## Effective electron mass and minimum direct gap computed for sheets that contain sulfur

For 9 sheets that contain sulfur, effective electron mass and minimum direct gap were calculated with LDA using GPAW 26.7.0. The results are given below. Structural relaxation was performed separately, with r2SCAN+D3(BJ).

```
crystal           form  electron mass (mₑ)  minimum direct gap (eV)
Ga4Se3S       2 layers               0.156                      1.6
InS       single layer               0.226                      1.8
ZnPS3         2 layers               0.230                      2.4
BiSbS2I2      2 layers               0.290                      1.5
WS2           2 layers               0.309                      1.8
W3MoTeS7  single layer               0.397                      1.7
Hf3SeS5       2 layers               0.407                      1.4
HfS2          3 layers               0.441                      1.8
GaS       single layer               0.547                      2.6
```

In this set of crystals, effective electron mass shows no clear dependence on minimum direct gap. Of all entries, GaS has the largest effective electron mass, 0.547 mₑ, and Ga4Se3S the smallest, 0.156 mₑ.